Distance to the site's neighbours and density of states near the Fermi level of point defects in crystals that contain palladium

Using the unnamed code with r2SCAN, the distance to the site's neighbours and density of states near the Fermi level were calculated for 12 point defects in crystals that contain palladium, and the results are collected in the table below.

```
crystal	crystal structure	defect	mean distance to neighbours (Å)	DOS within 0.4 eV of the Fermi level (states/eV per atom)
CuPd	CsCl type	6.25% Pt	2.6504	0.927
Cu5Au2Pd	P4/mmm	Mg-doped, cell of 32 atoms	2.6766	0.272
Pd	fcc	V-doped, cell of 27 atoms	2.7071	1.460
LuInPd	P-62m	16.7% Sn	2.7703	0.481
LaYZn5Pd5	P3m1	In-doped, cell of 36 atoms	2.7741	0.410
Pd4SiGe3	P2_1/m	6.25% Au	2.7855	0.279
TaPd3	I4/mmm	Ag-doped, cell of 36 atoms	2.8016	0.376
La3Pd3As4	I-43d	8.33% Zn	2.8043	0.684
Ga3Pd7	C2/m	7.14% In	2.8545	0.309
AgPd2Sn	P4/mmm	Cd-doped, cell of 32 atoms	2.8884	0.451
InPd	CsCl type	Ag-doped, cell of 32 atoms	2.8925	0.313
PdTe	NiAs type	12.5% Bi	3.1173	0.536
```

Comparing the density of states near the Fermi level with the distance to the site's neighbours does not show a clear pattern in this table. Looking at the distance to the site's neighbours, the two ends of the range are PdTe with 12.5% Bi with 3.1173 Å and CuPd with 6.25% Pt with 2.6504 Å.